# Calculated net spin moment per atom, density of states near the Fermi level and work function for films that contain nickel

For 12 films that contain nickel I calculated the net spin moment per atom, density of states near the Fermi level and work function with vdW-DF2, using SIESTA 5.4.2. The results are in the table. Before these calculations I had relaxed all crystal structures with PBEsol.

| crystal | crystal structure | film | net moment per atom (μB) | DOS within 0.2 eV of the Fermi level (states/eV per atom) | work function (eV) |
|---|---|---|---|---|---|
| NiPd(10-10) | R-3m | 4.6 Å | 0.5 | 1.5 | 5.07 |
| Co3Ni2Ru(11-20) | P3m1 | 7.6 Å | 1.1 | 1.4 | 4.28 |
| Co2Ni3(0001) | – | 10 Å, Co at the surface | 1.1 | 1.4 | 4.96 |
| Ni3Au2(0001) | – | 10 Å, Au at the surface | 0.3 | 1.2 | 5.05 |
| Ni3Cu2(0001) | – | 10 Å, Cu at the surface | 0.3 | 1.2 | 5.02 |
| Fe3Ni2(0001) | R-3m | 12.1 Å | 1.9 | 1.2 | 3.65 |
| CoNiPd(11-20) | P3m1 | 5.2 Å | 1.0 | 1.2 | 4.55 |
| Co4Ni(100) | C2/m | 7.1 Å | 1.5 | 1.1 | 4.46 |
| Fe2CoNi(110) | Pmmm | 6.1 Å | 1.9 | 1.1 | 4.84 |
| Co2Ni(0001) | CdI2 type | 18.0 Å | 1.3 | 1.1 | 5.07 |
| MnFe2NiPt2(110) | P4/mmm | 7.6 Å | 1.9 | 0.9 | 4.67 |
| MnNi(110) | CsCl type | 8.1 Å | 2.1 | 0.6 | 4.39 |

As a rule in this table, a higher density of states near the Fermi level goes together with a smaller net spin moment per atom. An exception is Co3Ni2Ru(11-20): its density of states near the Fermi level is higher than that of Ni3Au2(0001) (1.4 states/eV per atom against 1.2 states/eV per atom), yet its net spin moment per atom is larger (1.1 μB against 0.3 μB). Averaged over the 3 crystals that contain iron, the net spin moment per atom is 1.9 μB. For the rest it is 1.0 μB.